## Computed minimum direct gap and maximum atomic spin moment of selected crystals of three elements

The following table gives calculated minimum direct gap and maximum atomic spin moment for 7 crystals of three elements. The calculations used r2SCAN and were carried out with GPAW. Mean atomic masses are derived from the formulas and do not depend on the calculations.

| crystal | minimum direct gap (eV) | max. spin moment of an atom (μB) | mean atomic mass (u) |
|---|---|---|---|
| RbMnBi (P4/nmm) | 0.83 | 4.19 | 116.46 |
| NiSnO3 (R-3) | 2.00 | 1.70 | 45.08 |
| MnSnO3 (R-3) | 1.05 | 4.43 | 44.33 |
| ZrMnO3 (R-3) | 2.86 | 4.41 | 38.83 |
| HfNiO3 (R3c) | 2.83 | 1.64 | 57.04 |
| MnRh2O4 (spinel) | 1.14 | 4.28 | 46.39 |
| MnSiO3 (R-3) | 3.54 | 4.39 | 26.20 |

The maximum atomic spin moment ranges from 1.64 μB for HfNiO3 to 4.43 μB for MnSnO3. Crystals with a larger maximum atomic spin moment tend to have a lower mean atomic mass, although the relation is not strict. The tendency does not hold for MnSnO3 and MnSiO3. Although the maximum atomic spin moment of MnSnO3 is larger (4.43 μB compared with 4.39 μB), its mean atomic mass, 44.33 u, is higher than that of MnSiO3, 26.20 u.